Crystals of four elements: density of states near the Fermi level and volume per atom

For 12 crystals of four elements I calculated the density of states near the Fermi level and volume per atom with r2SCAN, running the calculations in GPAW. The table lists the results. Note on the mean atomic mass: it is derived from the formula, not from the calculations.

| crystal | DOS within 0.2 eV of the Fermi level (states/eV per atom) | mean atomic mass (u) | volume per atom (Å³) |
|---|---|---|---|
| ZrTaZnPt (P4mm) | 0.85 | 133.16 | 17.392 |
| TiAl2CoNi2 (Amm2) | 0.60 | 46.36 | 12.365 |
| HfTiW2Si4 (Pm) | 0.57 | 88.30 | 14.910 |
| HfNbRu4Si4 (P4/mmm) | 0.56 | 78.80 | 15.185 |
| TiNb2CN2 (P3m1) | 0.45 | 45.62 | 10.520 |
| ZrHf2MoN4 (P4mm) | 0.41 | 75.02 | 11.443 |
| CsWN2F (P4/mmm) | 0.37 | 72.75 | 14.612 |
| CuAuPdSn (Pmm2) | 0.35 | 121.41 | 16.466 |
| TaCoSi2Ge2 (R3m) | 0.33 | 73.55 | 15.468 |
| CsLaTa2O6 (Fm-3m) | 0.30 | 72.97 | 13.579 |
| CaRu2PbO6 (I-42m) | 0.29 | 54.54 | 11.887 |
| MgCdCu2O4 (P4mm) | 0.22 | 40.98 | 13.275 |

- I see a tendency for crystals with a larger volume per atom to have a higher mean atomic mass too, with some exceptions.
- CsWN2F has a larger volume per atom than ZrHf2MoN4 (14.612 Å³ against 11.443 Å³), yet its mean atomic mass is lower (72.75 u against 75.02 u).
- I see the same kind of exception for TaCoSi2Ge2 and HfTiW2Si4. With 15.468 Å³, TaCoSi2Ge2 has a larger volume per atom than HfTiW2Si4 with 14.910 Å³, but its mean atomic mass of 73.55 u is lower than the 88.30 u of HfTiW2Si4.
- The volume per atom is largest for ZrTaZnPt, at 17.392 Å³, and smallest for TiNb2CN2, at 10.520 Å³.